Here we compare maximum atomic spin moment and mean nearest-neighbour distance for 12 films with (100) faces. The values come from calculations with PBE, run in the unnamed code.

```
crystal        crystal structure                    film  max. spin moment of an atom (μB)  mean nearest-neighbour distance (Å)
TiNbO4(100)                I-4m2                   5.9 Å                              0.17                               1.9085
Co2Si(100)                  Pnma                   4.9 Å                              1.53                               2.2974
NbMnGe4(100)                C2/m                  16.8 Å                              2.23                               2.6449
GaCoAgO3(100)             Pmn2_1                   6.0 Å                              2.35                               1.9855
Fe3C(100)                   Pnma                  12.5 Å                              2.56                               1.9656
Fe7Co2C3(100)                  –  8 Å, Co at the surface                              2.63                               1.9283
Mn2AlAs(100)                P2_1                   9.4 Å                              2.75                               2.4267
Fe2Co3Pt(100)                  –  8 Å, Pt at the surface                              2.79                               2.4416
FeNi(100)                   C2/m                   8.3 Å                              2.80                               2.4699
Fe2Co5(100)                    –  8 Å, Fe at the surface                              2.92                               2.4173
VMnO4(100)                Pmn2_1                   5.7 Å                              2.98                               1.7361
Mn2AlSb(100)                P2_1                   4.9 Å                              3.28                               2.6052
```

No clear link between maximum atomic spin moment and mean nearest-neighbour distance appears here. NbMnGe4(100) has the largest mean nearest-neighbour distance in the table, at 2.6449 Å. VMnO4(100) has the smallest mean nearest-neighbour distance, at 1.7361 Å.